The table lists the work function and surface energy of 12 films with (010) faces. All values were calculated with r2SCAN in VASP.

| crystal | crystal structure | film | work function (eV) | surface energy (J/m²) |
|---|---|---|---|---|
| WMo2(010) | Fmmm | 6.7 Å | 4.8 | 3.235 |
| CuAg2Sn(010) | P2_1/m | 4.5 Å | 4.4 | 0.776 |
| HfWO4(010) | Cmmm | 10.4 Å | 3.0 | 1.061 |
| TaW(010) | Cmme | 9.2 Å | 4.9 | 2.939 |
| TaNb3As2P2(010) | Cm | 5.1 Å | 4.5 | 2.569 |
| W2MoSi5Ge(010) | Cm | 4.6 Å | 4.6 | 2.178 |
| Cu5Pt(010) | Cmmm | 21.5 Å | 4.5 | 1.781 |
| Ca3Au(010) | Pnma | 4.9 Å | 2.5 | 0.534 |
| TiMo3N2(010) | Imm2 | 8.4 Å | 3.9 | 2.003 |
| TaWO4(010) | Cmmm | 10.6 Å | 4.5 | 1.666 |
| ZrNi(010) | Cmcm | 4.9 Å | 3.6 | 1.627 |
| Ni3Sn3Bi(010) | Cm | 4.1 Å | 4.4 | 0.896 |

Crystals with a larger work function tend to have a higher surface energy. An exception is CuAg2Sn(010). Its work function of 4.4 eV is larger than the 3.6 eV of ZrNi(010). Its surface energy of 0.776 J/m² is lower than the 1.627 J/m² of ZrNi(010). The largest work function in the table belongs to TaW(010) (4.9 eV). The smallest work function belongs to Ca3Au(010) (2.5 eV).